Below are 6 crystals of two elements. Their electronic permittivity and birefringence come from calculations with AK13, run in VASP. These results rest on structures relaxed with r2SCAN, which is another method than the one used here. One column needs no calculation at all. The mean atomic mass comes straight from the chemical formula.

| crystal | structure | electronic relative permittivity | mean atomic mass (u) | birefringence, extraordinary less ordinary index |
|---|---|---|---|---|
| AlAs | zinc blende | 7.36 | 51 | 0.0000 |
| ZrO2 | P4_2/nmc | 5.14 | 41 | -0.1429 |
| SiC | zinc blende | 6.39 | 20 | 0.0000 |
| ZnS | P6_3mc | 4.78 | 49 | 0.0075 |
| HfO2 | P4_2/nmc | 4.58 | 70 | -0.1035 |
| ZnS | zinc blende | 4.80 | 49 | 0.0000 |

The birefringence is highest for ZnS (P6_3mc) (0.0075) and lowest for ZrO2 (-0.1429). We find no clear trend connecting birefringence and mean atomic mass for these crystals.